# Computed band gap and net spin moment per atom of crystals that contain manganese

The table below holds calculated values of band gap and net spin moment per atom for 6 crystals that contain manganese. All of them come from PBEsol runs in GPAW 26.7.0 with local orbitals. All structures were relaxed with PBE before these calculations.

```
crystal   structure  band gap (eV)  net moment per atom (μB)
MnS           I-4m2            1.1                     0.000
MnGa2Se4      I-42m            0.5                     0.000
ZrMnB2O6        R-3            1.9                     0.500
MnCoPI         P3m1            0.0                     1.110
MnZnPI         P3m1            0.0                     1.220
Mn2FeCo        P4mm            0.0                     1.683
```

A larger band gap tends to go with a smaller net spin moment per atom. ZrMnB2O6 breaks the pattern relative to MnGa2Se4. Its band gap is larger (1.9 eV against 0.5 eV), and still its net spin moment per atom is larger (0.500 μB against 0.000 μB).